**Computed values for films with (11-20) faces that contain sulfur: electron affinity, band gap, surface energy and ionisation energy**

Listed here are 12 films with (11-20) faces that contain sulfur with their electron affinity, band gap, surface energy and ionisation energy, all calculated with PBE using GPAW.

| crystal | crystal structure | film | electron affinity (eV) | band gap (eV) | surface energy (J/m²) | ionisation energy (eV) |
|---|---|---|---|---|---|---|
| In2CS(11-20) | R3m | 9.6 Å | 4.456 | 0.3 | 0.737 | 4.72 |
| GaCuS2(11-20) | P3m1 | 5.7 Å | 4.174 | 0.8 | 0.367 | 5.01 |
| InCuSeS(11-20) | P3m1 | 4.0 Å | 4.104 | 1.0 | 0.204 | 5.06 |
| CuInS2(11-20) | P3m1 | 3.9 Å | 4.089 | 1.1 | 0.240 | 5.16 |
| CrAuS2(11-20) | R-3m | 7.1 Å | 4.878 | 0.3 | 0.615 | 5.22 |
| Ga2CS(11-20) | R3m | 3.5 Å | 3.905 | 1.5 | 0.750 | 5.44 |
| Cd3TeSeS(11-20) | P3m1 | 8.8 Å | 4.264 | 1.3 | 0.211 | 5.61 |
| ZnHgSeS(11-20) | R3m | 8.3 Å | 4.563 | 1.2 | 0.217 | 5.76 |
| Zn2SeS(11-20) | R3m | 4.0 Å | 3.375 | 2.6 | 0.261 | 5.98 |
| CdSnS3(11-20) | R-3 | 6.6 Å | 4.789 | 1.5 | 0.173 | 6.31 |
| Mg2SeS(11-20) | P3m1 | 12.5 Å | 3.326 | 3.0 | 0.448 | 6.33 |
| CdS(11-20) | NiAs type | 3.8 Å | 4.406 | 1.9 | 0.110 | 6.33 |

- Averaged over the 3 crystals that contain indium, the ionisation energy is 4.98 eV. For the others the mean is 5.78 eV.
- Crystals with a larger band gap tend to have a higher ionisation energy as well.
- Compare InCuSeS(11-20) with CrAuS2(11-20): the band gap is 1.0 eV for InCuSeS(11-20) and 0.3 eV for CrAuS2(11-20), so larger for InCuSeS(11-20), whereas the ionisation energy of InCuSeS(11-20), 5.06 eV, is lower than that of CrAuS2(11-20), 5.22 eV.